**Crystals that contain silver and their calculated minimum direct gaps**

For 13 crystals that contain silver, the minimum direct gaps were obtained from HSE03 calculations in VASP 6.6.1 and are collected in the following table. The structures used here were obtained from a preceding relaxation with PBE. The mean atomic mass in the table is not a result of the calculations but follows directly from the chemical formula.

| crystal | structure | mean atomic mass (u) | minimum direct gap (eV) |
|---|---|---|---|
| Ag2O | Pn-3m | 77.2 | 0.9 |
| Ag4SiCO6 | C2 | 47.3 | 2.1 |
| Ag2SiO3 | Cmcm | 48.6 | 2.1 |
| AlAgSeS | Cc | 61.5 | 2.3 |
| LaAgSO | I-4m2 | 73.7 | 2.4 |
| Al2CuAgS4 | I-4 | 44.2 | 2.7 |
| RbAgI2 | P-3m1 | 111.8 | 3.2 |
| RbAgBr2 | P-3m1 | 88.3 | 3.4 |
| KAgBr2 | P-3m1 | 76.7 | 3.4 |
| LiTa2AgO6 | R3 | 57.3 | 3.5 |
| Ta4AgBiO12 | P-1 | 68.5 | 3.7 |
| RbAgCl2 | P-3m1 | 66.1 | 3.9 |
| Li3AgBrCl3 | I4mm | 39.4 | 4.6 |

The largest minimum direct gap in the table is found for Li3AgBrCl3 (4.6 eV), and the smallest for Ag2O (0.9 eV). The minimum direct gap does not vary in any systematic way with the mean atomic mass for these crystals.

The mean atomic mass of Ag2O and KAgBr2 is almost the same (77.2 u and 76.7 u), but their minimum direct gap differs clearly (0.9 eV and 3.4 eV). A steady decrease of the minimum direct gap is observed down the group in the series RbAgCl2 3.9 eV, RbAgBr2 3.4 eV, RbAgI2 3.2 eV. Averaged over the 3 crystals that contain bromine, the minimum direct gap is 3.8 eV. For the rest of the table, the average is 2.7 eV.